**Mean nearest-neighbour distance and surface energy computed for films with (100) faces that contain germanium**

The table below lists the mean nearest-neighbour distance and surface energy of 6 films with (100) faces that contain germanium, calculated with CHGNet 0.3.0 in the chgnet package.

```
crystal,crystal structure,film,mean nearest-neighbour distance (Å),surface energy (J/m²)
CeCu2SiGe(100),I4mm,4.1 Å,2.5162,0.82
TiSiGe(100),C2/m,20.6 Å,2.5591,0.84
GeSnO4(100),I-4m2,3.9 Å,1.8894,0.45
Ni3IrSi2Ge2(100),I4mm,9.3 Å,2.3453,0.48
Mn2SiGe(100),P2_1,13.8 Å,2.3821,0.82
Co2SiGe(100),P2_1,9.1 Å,2.3129,0.74
```

A larger mean nearest-neighbour distance mostly goes with a higher surface energy in this table. Compare Ni3IrSi2Ge2(100) and Co2SiGe(100): the mean nearest-neighbour distance is 2.3453 Å for Ni3IrSi2Ge2(100) and 2.3129 Å for Co2SiGe(100), so Ni3IrSi2Ge2(100) has the larger mean nearest-neighbour distance. Its surface energy, however, is lower: 0.48 J/m² against 0.74 J/m². The mean nearest-neighbour distance ranges from 1.8894 Å for GeSnO4(100) to 2.5591 Å for TiSiGe(100).